We start with a table of 6 crystals of the CsCl type that contain silicon. Its columns show the formation energy and lattice parameter a, each calculated with SevenNet at the SevenNet-0 level.

```
crystal  formation energy (eV/atom)  a (Å)
CoSi                          -0.45   2.78
NiSi                          -0.33   2.85
RuSi                          -0.61   2.94
IrSi                          -0.40   2.99
PtSi                          -0.29   3.08
YSi                           -0.61   3.55
```

There is no clear link between the formation energy and the lattice parameter a among these crystals.